Crystals of three elements, computed longitudinal speed of sound, elastic constant C13, elastic constant C33 and maximum zone-centre phonon frequency without LO shift

This table holds longitudinal speed of sound, elastic constant C13, elastic constant C33 and maximum zone-centre phonon frequency without LO shift for 14 crystals of three elements, all calculated in SIESTA 5.4.2 at the PW91 level.

```json
[
  {"crystal": "KCaI3 (P4/mbm)", "longitudinal speed of sound (km/s)": 2.8, "C13 (GPa)": 9, "C33 (GPa)": 38, "max. phonon at Γ, no LO shift (cm⁻¹)": 177.1},
  {"crystal": "LiLaAg2 (P4/mmm)", "longitudinal speed of sound (km/s)": 3.3, "C13 (GPa)": 38, "C33 (GPa)": 50, "max. phonon at Γ, no LO shift (cm⁻¹)": 217.9},
  {"crystal": "KMgAs (P4/nmm)", "longitudinal speed of sound (km/s)": 4.3, "C13 (GPa)": 15, "C33 (GPa)": 38, "max. phonon at Γ, no LO shift (cm⁻¹)": 303.6},
  {"crystal": "Al3P2N (I-4m2)", "longitudinal speed of sound (km/s)": 8.3, "C13 (GPa)": 76, "C33 (GPa)": 130, "max. phonon at Γ, no LO shift (cm⁻¹)": 523.1},
  {"crystal": "TaInO2 (P-6m2)", "longitudinal speed of sound (km/s)": 4.3, "C13 (GPa)": -4, "C33 (GPa)": 210, "max. phonon at Γ, no LO shift (cm⁻¹)": 572.3},
  {"crystal": "LiBiTe2 (R-3m)", "longitudinal speed of sound (km/s)": 3.0, "C13 (GPa)": 20, "C33 (GPa)": 43, "max. phonon at Γ, no LO shift (cm⁻¹)": 211.0},
  {"crystal": "InH2F (P4/mmm)", "longitudinal speed of sound (km/s)": 5.0, "C13 (GPa)": 9, "C33 (GPa)": 222, "max. phonon at Γ, no LO shift (cm⁻¹)": 1575.1},
  {"crystal": "In2SbP (R3m)", "longitudinal speed of sound (km/s)": 3.9, "C13 (GPa)": 26, "C33 (GPa)": 88, "max. phonon at Γ, no LO shift (cm⁻¹)": 283.7},
  {"crystal": "CaGa2Se4 (I-4)", "longitudinal speed of sound (km/s)": 3.2, "C13 (GPa)": 22, "C33 (GPa)": 23, "max. phonon at Γ, no LO shift (cm⁻¹)": 255.3},
  {"crystal": "HgCdTe2 (P3m1)", "longitudinal speed of sound (km/s)": 2.9, "C13 (GPa)": 25, "C33 (GPa)": 63, "max. phonon at Γ, no LO shift (cm⁻¹)": 145.2},
  {"crystal": "YSc2N3 (I4/mmm)", "longitudinal speed of sound (km/s)": 8.6, "C13 (GPa)": 93, "C33 (GPa)": 341, "max. phonon at Γ, no LO shift (cm⁻¹)": 577.2},
  {"crystal": "AlInO3 (R3m)", "longitudinal speed of sound (km/s)": 7.3, "C13 (GPa)": 117, "C33 (GPa)": 304, "max. phonon at Γ, no LO shift (cm⁻¹)": 636.4},
  {"crystal": "Y2InN3 (P-3m1)", "longitudinal speed of sound (km/s)": 6.4, "C13 (GPa)": 77, "C33 (GPa)": 289, "max. phonon at Γ, no LO shift (cm⁻¹)": 546.8},
  {"crystal": "GaBP2 (R3m)", "longitudinal speed of sound (km/s)": 7.4, "C13 (GPa)": 43, "C33 (GPa)": 256, "max. phonon at Γ, no LO shift (cm⁻¹)": 745.1}
]
```

- Maximum zone-centre phonon frequency without LO shift ranges from 145.2 cm⁻¹ for HgCdTe2 to 1575.1 cm⁻¹ for InH2F.
- Maximum zone-centre phonon frequency without LO shift and longitudinal speed of sound tend to rise together: where maximum zone-centre phonon frequency without LO shift is higher, longitudinal speed of sound is usually higher.
- Compare InH2F and Al3P2N: maximum zone-centre phonon frequency without LO shift is 1575.1 cm⁻¹ and 523.1 cm⁻¹, longitudinal speed of sound is 5.0 km/s and 8.3 km/s. So InH2F has the higher maximum zone-centre phonon frequency without LO shift but the lower longitudinal speed of sound.
- The maximum zone-centre phonon frequency without LO shift of TaInO2 and YSc2N3 is almost equal, 572.3 cm⁻¹ and 577.2 cm⁻¹. Their longitudinal speed of sound differs clearly: 4.3 km/s against 8.6 km/s.